The following table covers 9 crystals that contain magnesium. The volume per atom, Young's modulus and density given there were calculated in SevenNet 0.13.0 with SevenNet-0.

```json
[
  {"crystal": "Mg5Sn2O7", "structure": "C2/m", "volume per atom (Å³)": 12.939, "Young's modulus (GPa)": 97.15, "density (g/cm³)": 4.32},
  {"crystal": "MgTiB4", "structure": "Pmmm", "volume per atom (Å³)": 8.900, "Young's modulus (GPa)": 284.59, "density (g/cm³)": 3.59},
  {"crystal": "MgHfO3", "structure": "Cmce", "volume per atom (Å³)": 12.351, "Young's modulus (GPa)": 162.98, "density (g/cm³)": 6.74},
  {"crystal": "MgSe", "structure": "wurtzite", "volume per atom (Å³)": 27.023, "Young's modulus (GPa)": 51.79, "density (g/cm³)": 3.17},
  {"crystal": "MgZn2CdSe4", "structure": "Cm", "volume per atom (Å³)": 25.997, "Young's modulus (GPa)": 48.28, "density (g/cm³)": 4.66},
  {"crystal": "MgZn2CuO4", "structure": "P-42m", "volume per atom (Å³)": 12.301, "Young's modulus (GPa)": 76.89, "density (g/cm³)": 4.77},
  {"crystal": "MgCdNF", "structure": "P3m1", "volume per atom (Å³)": 15.830, "Young's modulus (GPa)": 53.66, "density (g/cm³)": 4.45},
  {"crystal": "CaMgSe2", "structure": "P4/mmm", "volume per atom (Å³)": 23.787, "Young's modulus (GPa)": 76.40, "density (g/cm³)": 3.88},
  {"crystal": "NaLiMgGeO4", "structure": "C2/m", "volume per atom (Å³)": 10.054, "Young's modulus (GPa)": 149.60, "density (g/cm³)": 3.94}
]
```

Of the crystals in the table, MgTiB4 has the highest Young's modulus, at 284.59 GPa, and MgZn2CdSe4 has the lowest Young's modulus, at 48.28 GPa. The volume per atom and the Young's modulus tend to move in opposite directions: crystals with a larger volume per atom mostly show a lower Young's modulus. For Mg5Sn2O7 and MgZn2CuO4 the tendency is reversed. The volume per atom is 12.939 Å³ for Mg5Sn2O7 and 12.301 Å³ for MgZn2CuO4, while the Young's modulus is 97.15 GPa and 76.89 GPa, so that the Young's modulus of Mg5Sn2O7 is higher despite its larger volume per atom. Of the crystals in the table, 3 contain selenium. Their mean Young's modulus is 58.82 GPa, while that of the others is 137.48 GPa.